## Crystals of four elements: density, density of states near the Fermi level and volume per atom

The table lists the density, density of states near the Fermi level and volume per atom of 9 crystals of four elements. All values were calculated with LDA in VASP 6.6.1.

```
crystal	density (g/cm³)	DOS within 0.2 eV of the Fermi level (states/eV per atom)	volume per atom (Å³)
TaCuIr3W (R3m)	19.1	0.858	14.6
TiTaW2Mo4 (P4/mmm)	13.3	0.560	15.3
LiGaAgPt (F-43m)	11.0	0.315	14.4
Ba2HfReO6 (P4/mmm)	9.2	0.238	13.3
ReMoTe2C2 (P2/m)	9.2	0.471	17.0
ZrTiW2Si4 (Pmm2)	8.5	0.421	15.2
Zr2MoC2N (P3m1)	7.7	0.365	11.4
Ca2TaBiO6 (P4/mmm)	6.5	0.124	14.4
TiSnSe2S2 (P2/m)	5.1	0.271	21.1
```

- There is a trend between the density of states near the Fermi level and the density. Crystals with a higher density of states near the Fermi level mostly show a higher density.
- An exception is Zr2MoC2N. Its density of states near the Fermi level of 0.365 states/eV per atom is higher than the 0.238 states/eV per atom of Ba2HfReO6. Its density of 7.7 g/cm³ is lower than the 9.2 g/cm³ of Ba2HfReO6.
- This is not the only exception. For ZrTiW2Si4 and LiGaAgPt, the density of states near the Fermi level is 0.421 states/eV per atom and 0.315 states/eV per atom, so ZrTiW2Si4 has the higher density of states near the Fermi level. The density is 8.5 g/cm³ for ZrTiW2Si4 and 11.0 g/cm³ for LiGaAgPt, so the density of ZrTiW2Si4 is lower.
- Of all crystals here, TaCuIr3W has the highest density, with 19.1 g/cm³. At the other end is TiSnSe2S2, with 5.1 g/cm³.
- Among these crystals, 3 contain tungsten. Their mean density is 13.6 g/cm³. For the rest it is 8.1 g/cm³.

LDA usually gives volumes slightly smaller than measured. Densities therefore come out slightly too high.